**Calculation record: bulk modulus and longitudinal speed of sound of crystals of two elements**

The table lists the calculated bulk modulus and longitudinal speed of sound of 11 crystals of two elements. All values were obtained with EAM in LAMMPS 22 Jul 2025.

| crystal | bulk modulus (GPa) | longitudinal speed of sound (km/s) |
|---|---|---|
| Al2Pb (CdI2 type) | 58.8 | 3.393 |
| NiAu3 (Cu3Au type) | 164.4 | 3.534 |
| Ag3Pt (Cu3Au type) | 141.3 | 3.849 |
| NiAg3 (P-6m2) | 109.6 | 3.949 |
| Co3Au (Cu3Au type) | 173.7 | 4.459 |
| Fe5Ni (P-3m1) | 118.2 | 4.525 |
| TaW6 (Fmmm) | 290.2 | 5.024 |
| Co2Cu (CdI2 type) | 150.8 | 5.122 |
| Ni2Mo3 (C2/m) | 157.4 | 5.246 |
| TaFe2 (cubic Laves) | 224.2 | 5.295 |
| Al5Ag (C2/m) | 90.8 | 5.613 |

In this set, the bulk modulus does not follow the longitudinal speed of sound in any clear way. The bulk modulus ranges from 58.8 GPa for Al2Pb to 290.2 GPa for TaW6.